Calculated maximum atomic spin moment, band gap and mean nearest-neighbour distance of films with (010) faces that contain oxygen

For 6 films with (010) faces that contain oxygen, the table gives maximum atomic spin moment, band gap and mean nearest-neighbour distance as calculated with PBE in VASP 6.6.1.

| crystal | crystal structure | film | max. spin moment of an atom (μB) | band gap (eV) | mean nearest-neighbour distance (Å) |
|---|---|---|---|---|---|
| MgZn2CuO4(010) | – | 8 Å, Cu at the surface | 0.231 | 0.000 | 1.8873 |
| TiTaO4(010) | Cmmm | 10.2 Å | 0.595 | 0.000 | 1.9678 |
| TiVO4(010) | Cmmm | 13.2 Å | 1.085 | 0.000 | 1.8770 |
| VO2(010) | Pnma | 7.7 Å | 1.203 | 0.000 | 1.7662 |
| HfVO4(010) | Cmmm | 10.0 Å | 1.309 | 0.000 | 1.9508 |
| VWO4(010) | Cmmm | 6.9 Å | 1.720 | 0.000 | 1.9369 |

Looking at the mean nearest-neighbour distance alone, the range runs from 1.7662 Å for VO2(010) to 1.9678 Å for TiTaO4(010). Across the table, the maximum atomic spin moment and the mean nearest-neighbour distance vary without a clear connection.